## Calculated values of minimum direct gap and density for crystals of space group P-3m1 that contain germanium

For 9 crystals of space group P-3m1 that contain germanium, the minimum direct gap and density were calculated with PBEsol, using the unnamed plane-wave code. The results are collected in the following table. Unlike the other columns, the mean atomic mass was not calculated but taken from the chemical formula.

| crystal | minimum direct gap (eV) | density (g/cm³) | mean atomic mass (u) |
|---|---|---|---|
| SiGe5 | 0.19 | 4.86 | 65 |
| Hf2GeN4 | 0.61 | 8.55 | 69 |
| Si5Ge | 0.73 | 2.89 | 36 |
| Lu2Ge2O5 | 0.85 | 7.24 | 64 |
| Hf2GeO6 | 2.25 | 9.52 | 58 |
| Sr2TiGeO6 | 2.43 | 5.05 | 39 |
| Ca2GeO4 | 3.62 | 3.74 | 31 |
| SiGeO4 | 3.83 | 2.41 | 27 |
| K2GeF6 | 6.10 | 3.43 | 29 |

As a tendency, the mean atomic mass decreased across the table as the minimum direct gap increased. This did not hold for Hf2GeO6 and Si5Ge. The minimum direct gap of Hf2GeO6 was larger (2.25 eV against 0.73 eV), while its mean atomic mass was higher (58 u against 36 u). The values of the minimum direct gap spanned the range between SiGe5, with 0.19 eV, and K2GeF6, with 6.10 eV.